Calculated defect formation energy, maximum atomic spin moment and gap between filled and empty levels of point defects in crystals that contain germanium

This table contains defect formation energy, maximum atomic spin moment and gap between filled and empty levels of 6 point defects in crystals that contain germanium. The values come from PBE calculations run in VASP 6.6.1.

| crystal | crystal structure | defect | defect formation energy (eV) | max. spin moment of an atom (μB) | gap between filled and empty levels (eV) |
|---|---|---|---|---|---|
| GeSn3O8 | Cmmm | Sn vacancy (site 1 of 2), cell of 23 atoms | 10.898 | 0.6 | 0.00 |
| HfTi2GeO8 | P2/m | O vacancy (next to 1 Hf and 2 Ti), cell of 23 atoms | 5.288 | 0.4 | 0.13 |
| SiGe5N8 | I-4 | Ge vacancy (site 1 of 2), cell of 27 atoms | 7.585 | 0.5 | 0.00 |
| Si3Ge3N8 | Cc | N vacancy (site 4 of 8), cell of 27 atoms | 4.092 | 0.2 | 0.21 |
| GeSnO4 | Pmn2_1 | Ge vacancy, cell of 23 atoms | 10.814 | 0.6 | 0.00 |
| Si2GeO6 | C2 | F interstitial, cell of 37 atoms | 0.514 | 0.4 | 0.49 |

The 3 crystals that contain silicon have a mean gap between filled and empty levels of 0.23 eV. For the others the mean is 0.04 eV. A larger gap between filled and empty levels mostly goes with a lower defect formation energy in this table.

Conditions: neutral defects, energies relative to the pure elements as the source and sink of atoms.